Crystals with the half-Heusler structure that contain tin: lattice parameter a and elastic constant C12

The lattice parameter a and elastic constant C12 in this table were calculated for 6 crystals with the half-Heusler structure that contain tin with r2SCAN. The calculations were run in VASP.

| crystal | a (Å) | C12 (GPa) |
|---|---|---|
| TiNiSn | 5.9081 | 82.8 |
| HfNiSn | 6.0691 | 75.7 |
| ScAuSn | 6.4694 | 75.5 |
| ZrNiSn | 6.1151 | 69.7 |
| InNiSn | 6.1688 | 63.5 |
| SnNF | 5.2005 | 52.8 |

ScAuSn shows the largest lattice parameter a in the table (6.4694 Å), while the smallest belongs to SnNF (5.2005 Å). For the crystals listed, the lattice parameter a and the elastic constant C12 appear to be unrelated in any clear way. The series TiNiSn 5.9081 Å, ZrNiSn 6.1151 Å, HfNiSn 6.0691 Å replaces one element by the next heavier one in its group, yet the lattice parameter a does not change in one direction throughout.